Listed here are 9 point defects in crystals that contain aluminium together with their maximum shift of a host atom and defect formation energy. The calculations used PET-OMat-S as implemented in UPET.

```
crystal   crystal structure                                                                      defect  max. shift of a host atom (Å)  defect formation energy (eV)
Al5GaSb6               P3m1                                           Sb interstitial, cell of 37 atoms                           1.43                         2.921
AlGa2As3              P-4m2                                  As vacancy (site 3 of 3), cell of 23 atoms                           0.89                         2.708
Al3Sb2As               Imm2         Sb vacancy, −1% biaxial strain in the (001) plane, cell of 29 atoms                           0.66                         3.018
AlSb               wurtzite  H interstitial, +0.8% biaxial strain in the (0001) plane, cell of 37 atoms                           0.63                         1.013
AlIn3N4                P3m1                                  In vacancy (site 2 of 3), cell of 31 atoms                           0.22                         5.791
Ti3Al8Mo               Amm2           Ti-on-Al antisite (next to 8 Al, 2 Mo and 2 Ti), cell of 36 atoms                           0.14                         0.152
YAl2N3                P-3m1                                          Al-on-Y antisite, cell of 24 atoms                           0.14                         0.678
Al2Cu             CdI2 type                                         Cu-on-Al antisite, cell of 27 atoms                           0.05                         0.334
AlCo              CsCl type                                         Co-on-Al antisite, cell of 32 atoms                           0.02                         0.517
```

At the top of the range in maximum shift of a host atom stands the Sb interstitial in Al5GaSb6 with 1.43 Å. At the bottom stands the Co-on-Al antisite in AlCo with 0.02 Å. Crystals with a higher defect formation energy mostly have a larger maximum shift of a host atom as well. The In vacancy in AlIn3N4 and the As vacancy in AlGa2As3 go against this: the In vacancy in AlIn3N4 has the higher defect formation energy of the two (5.791 eV against 2.708 eV), yet its maximum shift of a host atom is smaller, 0.22 Å against 0.89 Å.

The defects are neutral, and their energies are for atoms exchanged with the pure elements.